Below are 15 crystals that contain tin with their elastic constant C12, elastic constant C13 and Poisson's ratio, all calculated with PBEsol using VASP.

```
crystal	structure	C12 (GPa)	C13 (GPa)	Poisson's ratio
ZnIrRuSn	P4mm	172.2	159.87	0.32
NiPd2Sn	P4/mmm	148.0	142.93	0.32
Cu3Pd3Sn2	P-6m2	122.5	117.85	0.36
PtSn	NiAs type	136.3	95.97	0.35
PdPtSn2	P-3m1	126.3	95.83	0.36
Cu3Ag3Sn2	P-6m2	92.0	88.47	0.36
AgAuSn	I4/mmm	94.5	84.88	0.38
Si4GeSn	I-4m2	27.5	52.20	0.23
SiSn3	P-4m2	24.4	36.48	0.27
Si3Ge2Sn	P3m1	39.7	32.98	0.23
Na2BeSnSe4	I-42m	40.6	24.24	0.41
KSnP	P6_3mc	20.4	15.83	0.24
SnPb2SeS2	I4/mmm	60.8	14.22	0.27
SrSnP	P4/nmm	51.3	11.45	0.27
K2HgSnTe4	I-42m	13.5	9.19	0.28
```

The elastic constant C13 ranges from 9.19 GPa for K2HgSnTe4 to 159.87 GPa for ZnIrRuSn. As a tendency, the elastic constant C12 is higher where the elastic constant C13 is higher. Si4GeSn breaks this tendency: its elastic constant C13 is higher than that of SnPb2SeS2 (52.20 GPa against 14.22 GPa), yet its elastic constant C12 is lower (27.5 GPa against 60.8 GPa). Those that contain palladium, 3 in all, average 118.87 GPa in elastic constant C13. The remaining crystals average 52.15 GPa.